# Table: Debye temperature, lattice parameter b and Poisson's ratio for crystals of space group Ima2

The table below gives the Debye temperature, lattice parameter b and Poisson's ratio of 9 crystals of space group Ima2, all calculated with PBEsol in the unnamed code.

```
crystal  elastic Debye temperature (K)   b (Å)  Poisson's ratio
ZrTaSi                          444.61  6.3301             0.23
HfTaSi                          400.60  6.2990             0.23
HfNbSi                          445.92  6.3143             0.22
InCuSe2                         222.33  8.1580             0.34
HfWSi                           381.47  6.2147             0.27
CoSnPb                          255.60  6.4235             0.30
ThLaZn                          181.02  7.7171             0.32
HfMoSi                          424.82  6.2239             0.26
Lu2SO2                          334.48  5.8047             0.31
```

Crystals with a higher Poisson's ratio mostly have a lower Debye temperature, though not without exceptions. Compare InCuSe2 with ThLaZn: Poisson's ratio 0.34 against 0.32, Debye temperature 222.33 K against 181.02 K. The Poisson's ratio of InCuSe2 is higher, and still its Debye temperature is higher. The Poisson's ratio is highest for InCuSe2 (0.34) and lowest for HfNbSi (0.22).